### A table of point defects in crystals that contain oxygen and their defect formation energy and outward shift of the neighbours

Below you will find 10 point defects in crystals that contain oxygen, each with its defect formation energy and outward shift of the neighbours. These numbers were calculated, not measured: the method is SevenNet-l3i5, and the program is SevenNet 0.13.0.

| crystal | crystal structure | defect | defect formation energy (eV) | mean outward shift of neighbours (Å) |
|---|---|---|---|---|
| Mg3ZnO4 | R-3m | Mg vacancy (site 1 of 2), cell of 31 atoms | 7.1 | 0.126 |
| In2CdO4 | spinel | O vacancy, cell of 27 atoms | 4.0 | -0.145 |
| ScGa2InO6 | R3 | Sc-on-In antisite, cell of 40 atoms | -4.8 | -0.056 |
| Hf3SnO8 | Immm | Hf vacancy (site 2 of 2), cell of 23 atoms | 16.1 | 0.315 |
| SiGeSn2O8 | Cmmm | Sn vacancy, cell of 23 atoms | 9.6 | 0.052 |
| LuGaO3 | Cm | Lu vacancy (6-fold site), cell of 29 atoms | 11.1 | 0.209 |
| Zr3HfO8 | Amm2 | Zr vacancy (site 2 of 2), cell of 23 atoms | 15.6 | 0.298 |
| Ba2TiPbO6 | Fm-3m | Pb-on-Ba antisite, cell of 30 atoms | 4.2 | 0.001 |
| TiIrO4 | P-42_1m | Ir vacancy, cell of 23 atoms | 2.9 | 0.108 |
| MgO | rock salt | Mg vacancy, cell of 31 atoms | 2.6 | 0.092 |

The largest outward shift of the neighbours belongs to the Hf vacancy in Hf3SnO8 (0.315 Å), and the smallest to the O vacancy in In2CdO4 (-0.145 Å). Crystals with a larger outward shift of the neighbours mostly have a higher defect formation energy as well. The trend is not followed by the Ir vacancy in TiIrO4 and the Sn vacancy in SiGeSn2O8. The outward shift of the neighbours of the Ir vacancy in TiIrO4 is larger (0.108 Å, against 0.052 Å for the Sn vacancy in SiGeSn2O8), while the defect formation energy of the Ir vacancy in TiIrO4, at 2.9 eV, is lower than the 9.6 eV of the Sn vacancy in SiGeSn2O8. Here is one more case that breaks the pattern. The outward shift of the neighbours is larger for the Mg vacancy in MgO (0.092 Å) than for the O vacancy in In2CdO4 (-0.145 Å), yet the defect formation energy of the Mg vacancy in MgO, 2.6 eV, is lower than the 4.0 eV found for the O vacancy in In2CdO4. The defects are neutral. Their energies assume that atoms are exchanged with the pure elements.